Calculated Debye temperature, elastic constant C13 and elastic constant C12 for crystals that contain aluminium

The following data cover 7 crystals that contain aluminium. For each, the table gives the Debye temperature, elastic constant C13 and elastic constant C12, calculated with r2SCAN+D3(BJ) in GPAW 26.7.0.

```
crystal	structure	elastic Debye temperature (K)	C13 (GPa)	C12 (GPa)
Al3BAs2P2	P3m1	498.45	44.80	56.2
AlAs	wurtzite	400.06	37.19	54.0
AlGaInP3	P3m1	408.95	44.57	52.5
AlGaInAs3	P3m1	316.58	34.12	48.3
AlBP2	R3m	718.63	51.96	47.5
AlBAs2	R3m	490.04	43.75	41.7
AlGaInSb3	P3m1	246.28	24.82	36.4
```

Broadly, the elastic constant C13 follows the Debye temperature: a higher Debye temperature mostly goes with a higher elastic constant C13. One exception is AlBAs2. Its Debye temperature is higher than that of AlGaInP3 (490.04 K against 408.95 K), yet its elastic constant C13 is lower (43.75 GPa against 44.57 GPa). The 3 crystals that contain boron have a mean Debye temperature of 569.04 K. For the others the mean is 342.97 K.